UPET 0.3.1 calculations at the PET-OMat-S level gave the change in volume per atom and distance to the site's neighbours of the 12 point defects in crystals that contain copper listed here.

| crystal | crystal structure | defect | change in volume (%) | mean distance to neighbours (Å) |
|---|---|---|---|---|
| Al3NiCu | P-3m1 | Au-doped, cell of 30 atoms | 1.9 | 2.69 |
| CuS2 | Pa-3 | Co-doped, cell of 24 atoms | -1.9 | 2.30 |
| Ni3Cu3Sn2 | P-6m2 | 11.1% Ag | 2.0 | 2.74 |
| Al2Cu | I4/mcm | 25% Na | 9.6 | 3.07 |
| NaCuSe | Cmme | Cd-doped, +0.8% biaxial strain in the (110) plane, cell of 24 atoms | 2.5 | 2.98 |
| CoNiCu2 | Cm | 25% Pt | 3.2 | 2.57 |
| CuSbS2 | Pnma | Cr-doped, cell of 32 atoms | 0.7 | 2.38 |
| AlGaCu2S4 | I-42m | 6.25% Zn | 0.5 | 2.35 |
| AlCuO2 | P6_3/mmc | Pd-doped, cell of 32 atoms | 0.6 | 2.01 |
| Al3Cu3Ag | R3m | 16.7% Sn | 7.1 | 3.17 |
| CuInS2 | I-42d | Pb-doped, cell of 32 atoms | 4.9 | 2.80 |
| Cu4SbAs | P4mm | P-doped, cell of 24 atoms | -0.9 | 2.59 |

Change in volume per atom and distance to the site's neighbours mostly rise together here. Compare CoNiCu2 with 25% Pt and Au-doped Al3NiCu: the change in volume per atom is 3.2 % against 1.9 %, the distance to the site's neighbours 2.57 Å against 2.69 Å, so CoNiCu2 with 25% Pt combines a larger change in volume per atom with a distance to the site's neighbours that is smaller. Likewise, Cr-doped CuSbS2 has a larger change in volume per atom than P-doped Cu4SbAs (0.7 % against -0.9 %), while its distance to the site's neighbours is smaller: 2.38 Å against 2.59 Å. The change in volume per atom ranges from -1.9 % for Co-doped CuS2 to 9.6 % for Al2Cu with 25% Na.